Worked example: minimum direct gap and effective hole mass of crystals of four elements

We start from a table of 14 crystals of four elements. The columns give the minimum direct gap and effective hole mass, which were obtained from LDA calculations run in Quantum ESPRESSO 7.5. A relaxation with PBEsol provided the crystal structures for these calculations. Unlike the other columns, the mean atomic mass was not calculated with the method above but worked out from the formula.

| crystal | structure | minimum direct gap (eV) | mean atomic mass (u) | hole mass (mₑ) |
|---|---|---|---|---|
| Zn3Be2Se4S | I-4m2 | 1.790 | 56.21 | 0.330 |
| YScAlN3 | Imm2 | 1.007 | 33.81 | 0.389 |
| Zn2BeCd3S6 | P3m1 | 1.254 | 55.78 | 0.402 |
| HfTiPb2O6 | P4mm | 2.786 | 73.68 | 0.521 |
| LaCuSeO | P4/nmm | 1.445 | 74.36 | 0.534 |
| LiSiBSe4 | I-4 | 2.544 | 51.67 | 0.539 |
| Rb2SeI3Cl3 | R3m | 1.405 | 81.88 | 0.858 |
| Tl2Au2SnS4 | Ibam | 1.063 | 116.63 | 0.980 |
| CsKHCl | P4mm | 2.996 | 52.12 | 1.043 |
| LaYAl2O6 | I-42m | 3.605 | 37.78 | 1.080 |
| Si2GeSnO8 | Pm | 2.276 | 31.29 | 1.393 |
| Ba2LaNbO6 | C2/m | 3.228 | 60.25 | 1.509 |
| Sc2AlGaO6 | R3 | 4.434 | 28.26 | 1.587 |
| Li2TaNbO6 | R-3 | 2.968 | 38.37 | 1.688 |

The largest effective hole mass in the table belongs to Li2TaNbO6 (1.688 mₑ). The smallest belongs to Zn3Be2Se4S (0.330 mₑ). As a rule, minimum direct gap and effective hole mass move together in this table. A larger minimum direct gap tends to come with a larger effective hole mass, though not in every case.

An exception appears with Zn3Be2Se4S and Tl2Au2SnS4. Although Zn3Be2Se4S has the larger minimum direct gap (1.790 eV against 1.063 eV), its effective hole mass of 0.330 mₑ is smaller than the 0.980 mₑ of Tl2Au2SnS4. CsKHCl and Li2TaNbO6 are close in minimum direct gap (2.996 eV and 2.968 eV) and still differ clearly in effective hole mass (1.043 mₑ and 1.688 mₑ).